Calculations with LDA in SIESTA were performed for 10 sheets that contain zirconium, and the resulting ionisation energy and layer spacing are collected in the table below.

```json
[
  {"crystal": "ZrIN", "form": "2 layers", "ionisation energy (eV)": 5.76, "layer spacing (Å)": 9.1584},
  {"crystal": "ZrBrN", "form": "2 layers", "ionisation energy (eV)": 6.32, "layer spacing (Å)": 8.3861},
  {"crystal": "Zr2HfSe6", "form": "2 layers", "ionisation energy (eV)": 5.77, "layer spacing (Å)": 5.9905},
  {"crystal": "ZrSe2", "form": "2 layers", "ionisation energy (eV)": 5.79, "layer spacing (Å)": 5.9866},
  {"crystal": "ZrHfSe4", "form": "2 layers", "ionisation energy (eV)": 5.64, "layer spacing (Å)": 5.9461},
  {"crystal": "ZrHfS4", "form": "4 layers", "ionisation energy (eV)": 6.36, "layer spacing (Å)": 5.6384},
  {"crystal": "ZrHf2S6", "form": "2 layers", "ionisation energy (eV)": 6.40, "layer spacing (Å)": 5.6353},
  {"crystal": "ZrSn2S6", "form": "2 layers", "ionisation energy (eV)": 6.65, "layer spacing (Å)": 5.6203},
  {"crystal": "ZrS2", "form": "3 layers", "ionisation energy (eV)": 6.32, "layer spacing (Å)": 5.6052},
  {"crystal": "ZrSn3S8", "form": "2 layers", "ionisation energy (eV)": 6.59, "layer spacing (Å)": 5.5750}
]
```

A higher ionisation energy tends to go with a smaller layer spacing in this table. An exception is found in ZrBrN and ZrHfSe4: ZrBrN has the higher ionisation energy of the two (6.32 eV against 5.64 eV), yet its layer spacing is larger than that of ZrHfSe4 (8.3861 Å against 5.9461 Å).

The 3 crystals that contain selenium have a mean ionisation energy of 5.73 eV, the others one of 6.34 eV. A similar ionisation energy does not imply a similar layer spacing: ZrBrN and ZrHfS4, at 6.32 eV and 6.36 eV, have a layer spacing of 8.3861 Å and 5.6384 Å respectively. The ionisation energy ranges from 5.64 eV for ZrHfSe4 to 6.65 eV for ZrSn2S6.